Crystals that contain silicon: mean nearest-neighbour distance and formation energy from calculation

Using VASP, the mean nearest-neighbour distance and formation energy of the 13 crystals that contain silicon collected in this table were computed with PBEsol. Unlike the other columns, the mean atomic mass comes from the formula alone, not from the calculations.

```
crystal	structure	mean atomic mass (u)	mean nearest-neighbour distance (Å)	formation energy (eV/atom)
WSiGe2O8	P3	40	1.7143	-1.920
Pt2SiO4	spinel	69	1.8347	-0.664
TiCo2NiSi2	P2_1/c	47	2.2985	-0.653
HfTa3Si4	Pm	104	2.5078	-0.571
Ir4Si3Ge	R3	116	2.4795	-0.529
Ba3SrSi8	R32	60	2.7089	-0.429
HfTaNiSi2	I-4m2	95	2.4749	-0.421
VFeSi	half-Heusler	45	2.3340	-0.367
Zr2SiGeTe8	Pmmm	109	2.7706	-0.230
EuIn2SiGe	I4mm	96	2.7502	-0.221
Si2GeC3	P3m1	27	1.8962	-0.048
Si7Ge8Sn	P-4m2	56	2.4170	0.040
Si3C	P2_1/m	24	2.0131	0.630
```

No clear relation between the formation energy and the mean nearest-neighbour distance is apparent in this table. The crystals Pt2SiO4 and TiCo2NiSi2 have almost the same formation energy, -0.664 eV/atom and -0.653 eV/atom, but clearly different values of mean nearest-neighbour distance, 1.8347 Å and 2.2985 Å. Of all entries, WSiGe2O8 has the lowest formation energy at -1.920 eV/atom, whereas Si3C reaches 0.630 eV/atom, the highest formation energy listed.